We ran HSE06 calculations in the unnamed plane-wave code for 10 crystals of three elements. The table shows the resulting density, band gap and formation energy.

<table>
<tr><th>crystal</th><th>density (g/cm³)</th><th>band gap (eV)</th><th>formation energy (eV/atom)</th></tr>
<tr><td>HfTiAl4 (F-43m)</td><td>5.6</td><td>0.0</td><td>-0.4304</td></tr>
<tr><td>Mo6Si2Ge (P-62m)</td><td>8.9</td><td>0.0</td><td>-0.1416</td></tr>
<tr><td>Ti3TaGe2 (I4mm)</td><td>8.1</td><td>0.0</td><td>-0.5737</td></tr>
<tr><td>SrGeF6 (Fm-3m)</td><td>3.0</td><td>8.7</td><td>-3.2112</td></tr>
<tr><td>LaSbO3 (R3m)</td><td>4.9</td><td>4.8</td><td>-2.4122</td></tr>
<tr><td>Mg6Te5Se (C2/m)</td><td>4.8</td><td>1.2</td><td>-1.0316</td></tr>
<tr><td>Sn5PbTe6 (C2/m)</td><td>6.7</td><td>0.4</td><td>-0.3045</td></tr>
<tr><td>Cd5S4O (I-4m2)</td><td>5.0</td><td>1.7</td><td>-0.7987</td></tr>
<tr><td>Zr3MoSi2 (Fmm2)</td><td>6.7</td><td>0.0</td><td>-0.6961</td></tr>
<tr><td>Sc2TeS2 (Immm)</td><td>3.7</td><td>1.6</td><td>-1.9173</td></tr>
</table>

Crystals with a higher formation energy tend to have a higher density as well. Not all crystals follow it. HfTiAl4 has a higher formation energy than Zr3MoSi2, -0.4304 eV/atom versus -0.6961 eV/atom. Its density, however, is lower: 5.6 g/cm³ versus 6.7 g/cm³. The density spans from 3.0 g/cm³ for SrGeF6 to 8.9 g/cm³ for Mo6Si2Ge.